# Computed band gap, density and lattice parameter a for a set of crystals of space group P-3m1 that contain bismuth

The following table contains the calculated band gap, density and lattice parameter a for 7 crystals of space group P-3m1 that contain bismuth. All values were obtained with PBE in SIESTA 5.4.2.

```
crystal	band gap (eV)	density (g/cm³)	a (Å)
SrMg2Bi2	0.42	5.584	4.8716
CaMg2Bi2	0.43	5.427	4.8098
Mg2CdBi2	0.00	6.427	4.7654
Mg3Bi2	0.00	5.601	4.7387
Ag3Bi2SbSe6	0.00	7.422	4.2296
Bi2O3	1.05	9.576	3.9124
Ga2InBiO6	0.71	7.045	3.5044
```

The lattice parameter a ranged from 3.5044 Å for Ga2InBiO6 to 4.8716 Å for SrMg2Bi2. In most cases, a larger lattice parameter a was accompanied by a lower density. Compared with CaMg2Bi2, SrMg2Bi2 had a larger lattice parameter a (4.8716 Å against 4.8098 Å) but a higher density (5.584 g/cm³ against 5.427 g/cm³), contrary to the trend. The mean lattice parameter a was 4.7964 Å among the 4 crystals that contain magnesium and 3.8821 Å among those that did not. Band gaps obtained with PBE usually fall short of measured values. Calculations with PBE generally overestimate volumes slightly, so the resulting densities are slightly underestimated.